Calculated values of change in volume per atom and distance to the site's neighbours are given below for 11 aluminium-doped crystals. All calculations used MACE-MPA-0 and were run in MACE.

```
crystal	crystal structure	defect	change in volume (%)	mean distance to neighbours (Å)
Fe6CoPt	P4/mmm	Al-doped, cell of 32 atoms	0.60	2.53
Si5Ge7Sn2	Imm2	Al-doped, cell of 28 atoms	0.99	2.51
Co2NiSi6	P-3m1	Al-doped, cell of 36 atoms	2.09	2.50
NiSi	Pnma	Al-doped, cell of 32 atoms	0.57	2.49
MnZn4Se5	R3m	Al-doped, cell of 30 atoms	-0.13	2.45
SiPbC2	P-4m2	Al-doped, cell of 32 atoms	0.86	2.06
Si2Ge2SnC	P3m1	Al-doped, cell of 36 atoms	-2.21	1.91
SiGeO4	P2_12_12	Al-doped, cell of 24 atoms	-0.53	1.90
Ge2SiN4	I-42d	Al-doped, cell of 28 atoms	-0.79	1.88
MgZn2CdO4	Pm	Al-doped, cell of 32 atoms	-0.47	1.81
SiCO4	C222_1	Al-doped, cell of 24 atoms	-0.46	1.76
```

On the whole, crystals with a larger change in volume per atom also have a larger distance to the site's neighbours. Compare Al-doped SiCO4 with Al-doped Si2Ge2SnC: change in volume per atom -0.46 % against -2.21 %, distance to the site's neighbours 1.76 Å against 1.91 Å. Here the larger change in volume per atom comes with a smaller distance to the site's neighbours, contrary to the tendency. Another departure from the trend is seen with Al-doped Co2NiSi6 and Al-doped Fe6CoPt. The change in volume per atom of Al-doped Co2NiSi6 is larger than that of Al-doped Fe6CoPt (2.09 % against 0.60 %), but the distance to the site's neighbours of Al-doped Co2NiSi6 is smaller, at 2.50 Å compared with 2.53 Å.